This entry gives longitudinal speed of sound and Debye temperature for 17 crystals that contain indium. The values come from PBEsol calculations in VASP 6.6.1.

| crystal | structure | longitudinal speed of sound (km/s) | elastic Debye temperature (K) |
|---|---|---|---|
| Ga2InN3 | Immm | 6.9 | 593 |
| Lu2ScInN4 | I-4m2 | 6.2 | 527 |
| AlGaInP3 | Cm | 5.9 | 394 |
| AlIn2P3 | P3m1 | 5.4 | 342 |
| Ga3In2As5 | Cm | 4.5 | 287 |
| Ga2InSbAs2 | Imm2 | 4.2 | 266 |
| AlIn3As4 | Pmm2 | 4.4 | 264 |
| LiIn | CsCl type | 3.5 | 258 |
| GaInCdS4 | P222 | 4.0 | 249 |
| In5As4P | I-4m2 | 4.2 | 247 |
| Ga2InSb3 | C222 | 3.8 | 226 |
| In5SbAs4 | I-4m2 | 3.9 | 225 |
| Al2GaInSe6 | P1 | 3.4 | 224 |
| AlGa2In3Sb6 | C222 | 3.8 | 221 |
| AlInSe3 | Cc | 3.2 | 205 |
| InTe | Pnnm | 3.4 | 198 |
| In4GeSb2Te | I-42m | 3.5 | 194 |

Ga2InN3 has the highest longitudinal speed of sound in the table, 6.9 km/s. AlInSe3 has the lowest longitudinal speed of sound, 3.2 km/s. The longitudinal speed of sound follows the Debye temperature in most cases. A higher Debye temperature tends to mean a higher longitudinal speed of sound. Compare LiIn with In5SbAs4. LiIn has the higher Debye temperature (258 K against 225 K), but its longitudinal speed of sound is lower (3.5 km/s against 3.9 km/s).